The following table presents the density and mean nearest-neighbour distance of 11 crystals that contain silver, as calculated with PBEsol using VASP. The mean atomic mass follows from the formula of each compound and is included for reference, not as a calculated result.

| crystal | structure | density (g/cm³) | mean atomic mass (u) | mean nearest-neighbour distance (Å) |
|---|---|---|---|---|
| SrAgAs | P4_2/mmc | 4.8 | 90.1 | 2.646 |
| MgAg2GeSe4 | I-42m | 5.2 | 78.6 | 2.470 |
| AlAgSi | P4/nmm | 5.4 | 54.3 | 2.512 |
| In2Ag2Te3Se | Pm | 6.0 | 113.4 | 2.674 |
| Cd2AgH3O | P4/mmm | 6.4 | 50.2 | 2.249 |
| CuAg2Sn3 | R-3c | 8.3 | 105.9 | 2.705 |
| PrLuZnAg | P4mm | 9.2 | 122.3 | 3.000 |
| Ga2Cu3Ag3 | P-6m2 | 9.5 | 81.7 | 2.668 |
| Ag3Sb | Cu3Au type | 10.0 | 111.3 | 2.970 |
| Ag12W | Im-3 | 11.0 | 113.7 | 2.767 |
| Ag2AuPd2 | Aea2 | 11.8 | 125.1 | 2.642 |

- A higher mean atomic mass is, for the most part, accompanied by a larger mean nearest-neighbour distance.
- A counterexample is provided by Ag2AuPd2 and CuAg2Sn3. With a mean atomic mass of 125.1 u, Ag2AuPd2 exceeds the 105.9 u of CuAg2Sn3 in this respect, yet its mean nearest-neighbour distance is smaller: 2.642 Å, as opposed to 2.705 Å for CuAg2Sn3.
- Of all the entries, PrLuZnAg shows the largest mean nearest-neighbour distance (3.000 Å), while Cd2AgH3O shows the smallest mean nearest-neighbour distance (2.249 Å).

Whether each of these crystals can be made is not settled by calculations of this type, and some have so far been described only on paper.